The following table gives mean nearest-neighbour distance and surface energy for 13 films that contain phosphorus. Each value is a calculated one. The method is PET-MAD-S 1.6, and the program is UPET 0.3.1.

```
crystal         crystal structure    film  mean nearest-neighbour distance (Å)  surface energy (J/m²)
AlP(110)              zinc blende  15.5 Å                                2.349                   0.98
MoP(11-20)                WC type   4.9 Å                                2.388                   2.36
Ga3AsP2(110)               Cmc2_1   7.6 Å                                2.337                   0.72
Al5As4P(100)                 Imm2   6.0 Å                                2.400                   0.90
In3AsPN(11-20)               P3m1   7.9 Å                                2.335                   0.45
InSb2P3(11-20)              P-6m2   6.9 Å                                2.494                   0.13
HfMoP(10-10)                P-62m  17.8 Å                                2.555                   2.36
Al2SbP(11-20)                 R3m   4.1 Å                                2.384                   0.55
AlGa2P2N(100)                Imm2   3.6 Å                                2.059                   0.72
Al2InP3(100)                 Imm2   5.9 Å                                2.366                   0.94
Al5As2P3(100)                Imm2   7.9 Å                                2.354                   0.91
GaPO4(110)                 C222_1   9.9 Å                                1.586                   0.96
Al4AsP3(11-20)                R3m   5.9 Å                                2.345                   1.00
```

Knowing the mean nearest-neighbour distance of a crystal here says little about its surface energy. With 2.388 Å and 2.384 Å, MoP(11-20) and Al2SbP(11-20) hardly differ in mean nearest-neighbour distance. In surface energy they clearly do, with 2.36 J/m² and 0.55 J/m².